**Crystals of space group Cm: band gaps**

We calculated the band gaps for 21 crystals of space group Cm, using SCAN in VASP, and collected the results in the table that follows. All crystal structures had been relaxed with LDA before these calculations were run. Keep in mind that the mean atomic mass is fixed by the formula and isn't calculated.

| crystal | band gap (eV) | mean atomic mass (u) |
|---|---|---|
| Bi5SbTe5Se4 | 0.2 | 141 |
| Ge2Pb2Te3Se3 | 0.0 | 118 |
| Ba2Ge2Te3Se3 | 0.0 | 104 |
| TaWMoAsP2 | 0.0 | 100 |
| TaNbWAsP2 | 0.0 | 99 |
| TaCrWAsP2 | 0.0 | 92 |
| AlIn3As4 | 0.6 | 84 |
| AlGa2In2As5 | 0.8 | 77 |
| Ga3AlAs4 | 1.0 | 67 |
| CrPdSeO | 0.0 | 63 |
| GaAlAs2 | 1.3 | 62 |
| GaAl3As4 | 1.4 | 56 |
| Nb4CN3 | 0.0 | 53 |
| ZrHfIn4Si2O14 | 3.5 | 46 |
| Zn5CdO6 | 0.7 | 45 |
| CdCu5O6 | 0.0 | 44 |
| MgZn2S3 | 3.1 | 42 |
| Y4ZrHfSi2O14 | 5.3 | 41 |
| Sc4ZrHfSi2O14 | 5.3 | 33 |
| ZrSiN2O | 3.2 | 33 |
| SiGeN2O | 4.2 | 29 |

Of the crystals here, 3 contain hafnium. Their mean band gap is 4.7 eV, against 0.9 eV for the others. Looking across the table, a higher mean atomic mass tends to come with a smaller band gap. Compare AlGa2In2As5 with CdCu5O6. The mean atomic mass is higher for AlGa2In2As5 (77 u against 44 u), but the band gap of AlGa2In2As5 is larger (0.8 eV against 0.0 eV). Another exception shows up when you put AlIn3As4 next to Nb4CN3. The mean atomic mass of AlIn3As4 is higher, 84 u to 53 u, while its band gap is larger, 0.6 eV to 0.0 eV. These calculations don't tell us whether all of these crystals can actually be made, and some of them exist only on paper.